### Films that contain gallium: surface energy, ionisation energy and band gap

The table lists the surface energy, ionisation energy and band gap of 9 films that contain gallium. We calculate all values with PBEsol in VASP 6.6.1.

| crystal | crystal structure | film | surface energy (J/m²) | ionisation energy (eV) | band gap (eV) |
|---|---|---|---|---|---|
| GaCuTe2(110) | I-42d | 6.4 Å | 0.377 | 4.94 | 0.2 |
| LiGaS2(010) | Pna2_1 | 7.9 Å | 0.514 | 6.37 | 2.9 |
| AlGa2In2As5(100) | Imm2 | 4.1 Å | 0.533 | 5.13 | 1.3 |
| AlGa3As3P(010) | Cm | 4.0 Å | 0.612 | 5.42 | 1.6 |
| AlGaInAs3(11-20) | P3m1 | 10.3 Å | 0.630 | 5.05 | 0.8 |
| AlGa3AsP3(11-20) | R3m | 3.9 Å | 0.681 | 5.60 | 1.8 |
| GaAlP2(010) | Pmc2_1 | 20.0 Å | 0.894 | 5.41 | 1.5 |
| ZnGaTlO4(11-20) | R3m | 8.5 Å | 0.898 | 5.93 | 0.5 |
| GaAl3N4(010) | Cm | 7.8 Å | 2.289 | 5.75 | 2.5 |

As a rule, the table shows a larger band gap for crystals whose ionisation energy is higher. The trend breaks for ZnGaTlO4(11-20) and AlGa3As3P(010). Although the ionisation energy of ZnGaTlO4(11-20) is higher (5.93 eV, compared with 5.42 eV for AlGa3As3P(010)), the band gap of ZnGaTlO4(11-20) is smaller (0.5 eV, compared with 1.6 eV). At 6.37 eV, the ionisation energy of LiGaS2(010) is the highest ionisation energy in the table. The lowest ionisation energy belongs to GaCuTe2(110), with 4.94 eV.